The values in this table are density, formation energy and mean nearest-neighbour distance for 14 crystals that contain niobium, calculated in GPAW at the LDA level. Keep in mind that volumes from LDA tend to be slightly smaller than measured, which makes the densities slightly too high.

```
crystal    structure  density (g/cm³)  formation energy (eV/atom)  mean nearest-neighbour distance (Å)
NbGaO4          P2/c            6.047                      −2.718                               1.9050
Sr2TiNbO6     P4/mmm            5.679                      −3.421                               2.1035
HfNb2N3       I4/mmm           10.630                      −1.684                               2.1541
TiNb2N3        P-6m2            7.611                      −1.671                               2.1621
TiNb2C3         Immm            7.157                      −0.779                               2.1697
Nb2CS2         P-3m1            5.784                      −1.075                               2.3067
NbReS4         P-6m2            6.558                      −0.890                               2.4014
TiNbMn4       P6_3mc            8.235                      −0.274                               2.4368
NbCo2Ag      Heusler           10.291                       0.055                               2.5560
Hf3NbSe8        C2/m            7.673                      −1.059                               2.5669
NbCoNiIr        Pmmm           13.424                      −0.402                               2.5763
Nb6GaGe         Pm-3            8.922                      −0.278                               2.5874
TiNbAl6         C2/m            4.121                      −0.428                               2.6714
Nb2RuMo       P4/mmm           10.257                      −0.216                               2.7153
```

The formation energy and the mean nearest-neighbour distance broadly move together here. A higher formation energy usually means a larger mean nearest-neighbour distance, though not in every case. The trend does not hold everywhere. NbCo2Ag has a higher formation energy than TiNbAl6 (0.055 eV/atom vs. −0.428 eV/atom), and still its mean nearest-neighbour distance (2.5560 Å) is smaller than that of TiNbAl6 (2.6714 Å). Likewise, TiNb2C3 has a higher formation energy than Hf3NbSe8 (−0.779 eV/atom and −1.059 eV/atom), while the mean nearest-neighbour distance of TiNb2C3, 2.1697 Å, is smaller than the 2.5669 Å found for Hf3NbSe8. At the top end of the formation energy column sits NbCo2Ag with 0.055 eV/atom. At the bottom end sits Sr2TiNbO6 with −3.421 eV/atom.